Computed values of band gap and density for crystals that contain phosphorus

The band gap and density of 12 crystals that contain phosphorus were calculated with r2SCAN by means of VASP. The values are reported in the table below.

```
crystal             band gap (eV)  density (g/cm³)
AlB3PN3 (Cm)                 0.83              2.8
Al2BAsP2 (I-4m2)             1.01              3.1
Al3Sb2P (Imm2)               1.14              3.8
AlGaIn3P5 (C222_1)           1.62              4.2
Al3In5P8 (C2/m)              0.00              4.8
GaIn5As3P3 (Cm)              0.60              5.1
In3AgP2Te2 (P-4m2)           0.30              5.4
V2PC (P6_3/mmc)              0.00              5.4
LaCuPO (R-3m)                0.00              5.9
Nb2PC (P6_3/mmc)             0.00              7.0
CoNiAsP (Pmm2)               0.00              7.2
HoP (rock salt)              0.00              7.2
```

The band gap tends to be smaller where the density is higher. The tendency does not hold for AlGaIn3P5 and AlB3PN3. Here AlGaIn3P5 has the higher density (4.2 g/cm³, against 2.8 g/cm³ for AlB3PN3), but its band gap, 1.62 eV, is larger than the 0.83 eV found for AlB3PN3. Another deviation is observed for In3AgP2Te2 and Al3In5P8. Of the two, the higher density belongs to In3AgP2Te2, at 5.4 g/cm³ against 4.8 g/cm³, whereas the band gap of In3AgP2Te2 is larger, at 0.30 eV against 0.00 eV.